### Effective hole mass and bulk modulus of crystals that contain oxygen

Using the unnamed code at the r2SCAN level, we obtain the effective hole mass and bulk modulus for 9 crystals that contain oxygen. The table below summarizes them. Whether every crystal considered here can be made lies beyond what such calculations show. A few exist only on paper.

```
crystal    structure  hole mass (mₑ)  bulk modulus (GPa)
CeZr3O8        Pm-3m           1.489                 239
Ti2GeSnO8       Pmmm           1.655                 229
YGa2InO6       P-3m1           2.030                 189
SnO2        I4_1/amd           3.293                 166
GdGaO3           R3c           1.852                 154
ScAlAg2O4      P-3m1           0.810                 150
Ba2TiPbO6     P4/mmm           1.324                 150
Ca4BiPO         I4mm           0.333                  53
SnPb5O8     P4_22_12           1.265                  53
```

The bulk modulus and the effective hole mass largely move together: where the bulk modulus is higher, the effective hole mass is usually larger too. Compare CeZr3O8 with SnO2. The bulk modulus of CeZr3O8 is higher (239 GPa against 166 GPa), while its effective hole mass is smaller (1.489 mₑ against 3.293 mₑ).